Yttrium-doped crystals: computed change in volume per atom and distance to the site's neighbours

The table lists the change in volume per atom and distance to the site's neighbours of 14 yttrium-doped crystals, which we calculate with PET-OMat-S in UPET 0.3.1.

| crystal | crystal structure | defect | change in volume (%) | mean distance to neighbours (Å) |
|---|---|---|---|---|
| BaSrZn2Ge2 | P-6m2 | Y-doped, cell of 24 atoms | -3.90 | 3.413 |
| BaMn2As2 | I4/mmm | Y-doped, cell of 25 atoms | -3.05 | 3.599 |
| LaCu5 | P6/mmm | Y-doped, cell of 36 atoms | -1.08 | 3.152 |
| Ba2ZnTeO6 | Fm-3m | Y-doped, cell of 30 atoms | -0.95 | 2.793 |
| CaSi2 | R-3m | Y-doped, cell of 36 atoms | -0.79 | 3.058 |
| Bi2SeO2 | I4/mmm | Y-doped, cell of 25 atoms | -0.72 | 2.279 |
| BaO2 | I4/mmm | Y-doped, cell of 24 atoms | -0.32 | 2.616 |
| ThTc2Si2 | I4/mmm | Y-doped, +1.6% biaxial strain in the (001) plane, cell of 25 atoms | -0.28 | 3.292 |
| LuMnCoSi2 | I-4m2 | Y-doped, cell of 25 atoms | 0.63 | 3.076 |
| HfW2 | cubic Laves | Y-doped, cell of 24 atoms | 1.10 | 3.225 |
| ScPt3 | Cu3Au type | Y-doped, cell of 32 atoms | 1.17 | 2.887 |
| Sc2O3 | C2/m | Y-doped, cell of 45 atoms | 1.35 | 2.271 |
| Li6Hf2O7 | C2/c | Y-doped, cell of 30 atoms | 2.79 | 2.248 |
| Mg3Zn5O8 | Pm | Y-doped, cell of 32 atoms | 3.42 | 2.154 |

Y-doped Mg3Zn5O8 gives the largest change in volume per atom, 3.42 %. At the other end, Y-doped BaSrZn2Ge2 gives -3.90 %. Sorting by change in volume per atom, we find that the distance to the site's neighbours mostly falls as the change in volume per atom rises. A case that does not fit is the comparison of Y-doped HfW2 (change in volume per atom 1.10 %, distance to the site's neighbours 3.225 Å) with Y-doped Ba2ZnTeO6 (change in volume per atom -0.95 %, distance to the site's neighbours 2.793 Å), where the larger change in volume per atom is accompanied by a larger distance to the site's neighbours. A further exception appears for Y-doped ThTc2Si2 and Y-doped CaSi2. Although Y-doped ThTc2Si2 has the larger change in volume per atom, with -0.28 % against -0.79 % for Y-doped CaSi2, the calculation gives Y-doped ThTc2Si2 a distance to the site's neighbours of 3.292 Å, which is larger than the 3.058 Å of Y-doped CaSi2. The mean change in volume per atom is -2.05 % among the 4 crystals that contain barium and 0.76 % among the others.